These 10 crystals of space group P3m1 that contain phosphorus are listed with their effective electron mass, minimum optical phonon frequency and lattice parameter a, which we calculated with LDA in VASP. The mean atomic mass is not a calculated result. It follows directly from the formula.

| crystal | electron mass (mₑ) | mean atomic mass (u) | min. optical phonon at Γ (cm⁻¹) | a (Å) |
|---|---|---|---|---|
| GaB2PN2 | 0.40 | 25.1 | 148.2 | 2.983 |
| GaBSbP | 0.36 | 58.3 | 75.5 | 3.717 |
| GaAlP2 | 0.28 | 39.7 | 86.6 | 3.821 |
| AlGa2P3 | 0.37 | 43.2 | 74.3 | 3.827 |
| Al2GaP3 | 0.33 | 36.1 | 79.7 | 3.838 |
| Al3AsP2 | 0.31 | 36.3 | 75.6 | 3.896 |
| Al3As2P | 0.32 | 43.6 | 47.5 | 3.943 |
| Al3Ga3As5P | 0.08 | 58.0 | 41.1 | 3.958 |
| Al6As5P | 0.31 | 47.3 | 46.4 | 3.968 |
| MgCdPI | 0.07 | 73.6 | 30.5 | 4.295 |

On the whole, the crystals with a larger effective electron mass are the ones with a smaller lattice parameter a. Compare Al3As2P and GaAlP2. The effective electron mass of Al3As2P is larger (0.32 mₑ against 0.28 mₑ), but its lattice parameter a is larger (3.943 Å against 3.821 Å). The largest effective electron mass belongs to GaB2PN2, at 0.40 mₑ, and the smallest effective electron mass to MgCdPI, at 0.07 mₑ.

Calculations like these do not tell us whether all of these crystals can actually be made. Some of them exist only on paper.